Values of maximum zone-centre phonon frequency without LO shift, minimum optical phonon frequency and minimum direct gap for crystals that contain palladium

The table below holds the maximum zone-centre phonon frequency without LO shift, minimum optical phonon frequency and minimum direct gap of 12 crystals that contain palladium. All values were calculated with PBEsol in VASP.

| crystal | structure | max. phonon at Γ, no LO shift (cm⁻¹) | min. optical phonon at Γ (cm⁻¹) | minimum direct gap (eV) |
|---|---|---|---|---|
| Li2PdH4 | I4/mmm | 1902.0 | 230.99 | 1.990 |
| TiPdSi | half-Heusler | 292.7 | 265.39 | 1.526 |
| TiPdGe | half-Heusler | 249.3 | 207.30 | 1.519 |
| Cs2PdCl6 | Fm-3m | 338.0 | 50.42 | 1.421 |
| Rb4PdPtC4 | P-3m1 | 1825.0 | 36.56 | 1.283 |
| Hf4PdPt3Ge4 | P-43m | 212.8 | 97.11 | 0.913 |
| Ca4PdS6 | R-3c | 292.6 | 39.52 | 0.690 |
| Cs2PdBr6 | Fm-3m | 255.5 | 43.14 | 0.636 |
| PdP2 | C2/c | 458.4 | 117.94 | 0.596 |
| Cs2PdI6 | I4/mmm | 211.2 | 13.38 | 0.557 |
| ThPdSn | half-Heusler | 140.4 | 133.93 | 0.426 |
| BaPdTe | I4_1md | 168.1 | 47.38 | 0.389 |

The minimum direct gap of Li2PdH4, 1.990 eV, is the largest in the table, and that of BaPdTe, 0.389 eV, is the smallest. The maximum zone-centre phonon frequency without LO shift and the minimum direct gap tend to increase together across the table. The tendency does not hold for PdP2 and TiPdGe: the maximum zone-centre phonon frequency without LO shift of PdP2 is higher (458.4 cm⁻¹ against 249.3 cm⁻¹), but its minimum direct gap, 0.596 eV, is smaller than that of TiPdGe, 1.519 eV. The comparison of Rb4PdPtC4 with TiPdSi runs counter to the tendency as well: a higher maximum zone-centre phonon frequency without LO shift, 1825.0 cm⁻¹ as opposed to 292.7 cm⁻¹, goes with a minimum direct gap that is smaller, 1.283 eV as opposed to 1.526 eV. Although the maximum zone-centre phonon frequency without LO shift of TiPdSi (292.7 cm⁻¹) is close to that of Ca4PdS6 (292.6 cm⁻¹), their minimum direct gap differs clearly: 1.526 eV against 0.690 eV.